# Density of states near the Fermi level and surface energy of films with (001) faces

The table lists density of states near the Fermi level and surface energy for 17 films with (001) faces. All values were calculated at the PBE level with Quantum ESPRESSO.

| crystal | crystal structure | film | DOS within 0.2 eV of the Fermi level (states/eV per atom) | surface energy (J/m²) |
|---|---|---|---|---|
| ScBN2(001) | C2/m | 14.6 Å | 0.1 | 0.468 |
| LaB12(001) | Fm-3m | 3.8 Å | 0.2 | 3.147 |
| PtIrSi2(001) | P2_1/m | 18.3 Å | 0.2 | 1.838 |
| HfTa2C3(001) | Immm | 19.2 Å | 0.3 | 3.635 |
| CuAu4(001) | C2/m | 17.5 Å | 0.3 | 0.757 |
| CuAsS(001) | Pnma | 5.5 Å | 0.3 | 0.797 |
| NbC(001) | rock salt | 17.9 Å | 0.4 | 1.380 |
| Nb5CN4(001) | I4/m | 8.8 Å | 0.5 | 1.177 |
| YS(001) | rock salt | 11.1 Å | 0.5 | 0.583 |
| ZrSi2(001) | Cmcm | 5.5 Å | 0.5 | 1.621 |
| RhSe2(001) | Pa-3 | 9.1 Å | 0.5 | 0.401 |
| SrPtSi(001) | P2_13 | 9.8 Å | 0.5 | 1.127 |
| TiSe(001) | Pnma | 15.7 Å | 0.9 | 1.066 |
| Tc(001) | fcc | 21.3 Å | 1.2 | 2.966 |
| IrRu(001) | Pmmn | 14.2 Å | 1.2 | 3.515 |
| Zr2Ag(001) | I4/mmm | 12.1 Å | 1.4 | 2.315 |
| Pd(001) | fcc | 17.7 Å | 2.3 | 1.532 |

Surface energy ranges from 0.401 J/m² for RhSe2(001) to 3.635 J/m² for HfTa2C3(001). Surface energy and density of states near the Fermi level show no clear relation in this table.